Summary of band gap and ionisation energy in films with (100) faces

The table lists band gap and ionisation energy for 11 films with (100) faces, calculated with PBE in VASP.

| crystal | crystal structure | film | band gap (eV) | ionisation energy (eV) |
|---|---|---|---|---|
| MgZnF4(100) | Cmmm | 16.8 Å | 4.263 | 8.89 |
| Te5Se(100) | P2 | 11.6 Å | 0.362 | 5.01 |
| Pb5SeS4(100) | Immm | 4.3 Å | 1.602 | 4.76 |
| HfSnO4(100) | C2/m | 15.8 Å | 1.662 | 5.97 |
| TiO2(100) | P4_2/mnm | 9.3 Å | 2.399 | 7.68 |
| GaAlAs2(100) | C2 | 20.3 Å | 1.000 | 5.11 |
| Nb2O5(100) | C2/m | 19.5 Å | 1.297 | 5.82 |
| CdSb2(100) | Pna2_1 | 5.7 Å | 1.076 | 4.57 |
| Cs2CdCl4(100) | I4/mmm | 8.1 Å | 3.029 | 5.83 |
| GaAlN2(100) | Pca2_1 | 5.5 Å | 2.144 | 5.62 |
| B3AsN2(100) | Imm2 | 7.1 Å | 1.389 | 5.64 |

Of all entries, MgZnF4(100) has the highest ionisation energy, at 8.89 eV, and CdSb2(100) the lowest, at 4.57 eV. Where the band gap is larger, the ionisation energy is usually higher too. This does not hold for Pb5SeS4(100) and GaAlAs2(100). Although Pb5SeS4(100) has the larger band gap (1.602 eV against 1.000 eV), its ionisation energy of 4.76 eV is lower than the 5.11 eV of GaAlAs2(100).